**Results: ionisation energy, minimum direct gap and electron affinity for films that contain lead**

The table below lists the ionisation energy, minimum direct gap and electron affinity of 10 films that contain lead, which I calculated with LDA in GPAW. The structures were relaxed beforehand with r2SCAN, not with the method used here.

| crystal | crystal structure | film | ionisation energy (eV) | minimum direct gap (eV) | electron affinity (eV) |
|---|---|---|---|---|---|
| PbF2(001) | Pnma | 15.3 Å | 6.4 | 4.4 | 2.23 |
| PbSO3(010) | P2_1/m | 8.1 Å | 5.9 | 2.3 | 3.65 |
| MgPbTeSe(11-20) | R3m | 8.5 Å | 5.3 | 1.7 | 3.80 |
| CdPbSeS(10-10) | P6_3mc | 10.7 Å | 5.6 | 1.4 | 4.23 |
| PbS(110) | rock salt | 8.3 Å | 4.8 | 1.3 | 3.62 |
| Pb2TeSe(110) | P4mm | 6.3 Å | 4.7 | 1.0 | 3.79 |
| Pb3TeSe2(001) | Immm | 13.2 Å | 4.9 | 0.9 | 4.08 |
| PbTe(110) | rock salt | 13.7 Å | 5.0 | 0.8 | 4.25 |
| PbSe(001) | rock salt | 15.6 Å | 4.6 | 0.7 | 3.94 |
| PbO2(010) | Pbcn | 5.9 Å | 7.4 | 0.5 | 6.97 |

PbF2(001) has the largest minimum direct gap in the table, 4.4 eV, and PbO2(010) has the smallest minimum direct gap, 0.5 eV. As a rule in this table, a larger electron affinity goes together with a smaller minimum direct gap. One pair that does not fit is MgPbTeSe(11-20) (electron affinity 3.80 eV, minimum direct gap 1.7 eV) and PbS(110) (electron affinity 3.62 eV, minimum direct gap 1.3 eV). The electron affinity of MgPbTeSe(11-20) is larger, and still its minimum direct gap is larger. Likewise, CdPbSeS(10-10) does not follow the trend when set against Pb2TeSe(110): with 4.23 eV its electron affinity is larger than the 3.79 eV of Pb2TeSe(110), and still its minimum direct gap is larger (1.4 eV vs. 1.0 eV).